Computed density and maximum zone-centre phonon frequency without LO shift of crystals that contain beryllium

What you see in the table are the density and maximum zone-centre phonon frequency without LO shift of 9 crystals that contain beryllium, calculated with PET-OMAD-S+D3(BJ) using UPET 0.3.1.

| crystal | structure | density (g/cm³) | max. phonon at Γ, no LO shift (cm⁻¹) |
|---|---|---|---|
| BeF2 | Ibam | 2.345 | 1065.76 |
| BeO | P4_2/mnm | 2.955 | 975.27 |
| BeO | wurtzite | 3.073 | 876.04 |
| Be2GaN2Cl | P-6m2 | 4.343 | 737.40 |
| ZnBeS2 | Pmc2_1 | 3.574 | 600.01 |
| Be2TeS | P-4m2 | 4.248 | 595.03 |
| BeSnAs2 | I-42d | 5.443 | 560.28 |
| Zn2BeSeS2 | I-4m2 | 4.381 | 559.03 |
| Be3CdSe3S | R3m | 4.667 | 546.96 |

Of all the crystals here, BeF2 has the highest maximum zone-centre phonon frequency without LO shift, at 1065.76 cm⁻¹, and Be3CdSe3S has the lowest, at 546.96 cm⁻¹. The maximum zone-centre phonon frequency without LO shift and the density mostly pull in opposite directions here. Where the maximum zone-centre phonon frequency without LO shift is higher, the density is usually lower. One pair that breaks the pattern is Be2GaN2Cl and ZnBeS2. The maximum zone-centre phonon frequency without LO shift of Be2GaN2Cl is 737.40 cm⁻¹ and that of ZnBeS2 is 600.01 cm⁻¹, yet the density of Be2GaN2Cl, 4.343 g/cm³, is higher than the 3.574 g/cm³ of ZnBeS2. For the 4 crystals that contain sulfur, the maximum zone-centre phonon frequency without LO shift averages 575.26 cm⁻¹, compared with 842.95 cm⁻¹ for the remaining ones.